## Maximum atomic spin moments of crystals of the Cu3Au type

This file holds maximum atomic spin moments for 9 crystals of the Cu3Au type. The values come from PBEsol calculations run in Quantum ESPRESSO 7.5. The crystal structures were relaxed with PBE before these calculations. Note on mean atomic mass: it is derived from the formula alone.

| crystal | max. spin moment of an atom (μB) | mean atomic mass (u) |
|---|---|---|
| CoCu3 | 1.5 | 62.4 |
| MnPt3 | 3.8 | 160.0 |
| Mn3Pt | 0.6 | 90.0 |
| FeCo3 | 2.6 | 58.2 |
| MnNi3 | 3.1 | 57.8 |
| NiPt3 | 0.9 | 161.0 |
| FePd3 | 3.4 | 93.8 |
| FePt3 | 3.3 | 160.3 |
| Co3Cu | 1.8 | 60.1 |

The largest maximum atomic spin moment belongs to MnPt3 (3.8 μB). The smallest maximum atomic spin moment belongs to Mn3Pt (0.6 μB). In this table, the mean atomic mass says little about the maximum atomic spin moment. The 3 crystals that contain iron have a mean maximum atomic spin moment of 3.1 μB. The others have a mean of 1.9 μB.